**Computed lattice parameter a and band gap for crystals of space group P312**

The lattice parameter a and band gap of 12 crystals of space group P312 were computed with HSE06. The unnamed code was used for all runs, and the table shows the results.

```json
[
  {"crystal": "TaAl10W", "a (Å)": 4.92, "band gap (eV)": 0.00},
  {"crystal": "ZrMoN2", "a (Å)": 5.11, "band gap (eV)": 0.00},
  {"crystal": "KMnAgCl6", "a (Å)": 6.76, "band gap (eV)": 1.51},
  {"crystal": "SrBiAsO6", "a (Å)": 5.22, "band gap (eV)": 3.40},
  {"crystal": "VMoN2", "a (Å)": 4.81, "band gap (eV)": 0.00},
  {"crystal": "HfMoN2", "a (Å)": 5.09, "band gap (eV)": 0.00},
  {"crystal": "KNaMnCl6", "a (Å)": 6.78, "band gap (eV)": 2.43},
  {"crystal": "GaBiTeO6", "a (Å)": 5.15, "band gap (eV)": 3.67},
  {"crystal": "NbAl10W", "a (Å)": 4.92, "band gap (eV)": 0.00},
  {"crystal": "SrMoTeO6", "a (Å)": 5.39, "band gap (eV)": 1.79},
  {"crystal": "KLiMnCl6", "a (Å)": 6.36, "band gap (eV)": 2.43},
  {"crystal": "TiMoN2", "a (Å)": 4.90, "band gap (eV)": 0.00}
]
```

The lattice parameter a and the band gap tend to rise together. A larger lattice parameter a usually comes with a larger band gap. Compare KMnAgCl6 with GaBiTeO6. The lattice parameter a is 6.76 Å for KMnAgCl6 and 5.15 Å for GaBiTeO6. The band gap is 1.51 eV for KMnAgCl6 and 3.67 eV for GaBiTeO6, so it is smaller for the crystal with the larger lattice parameter a.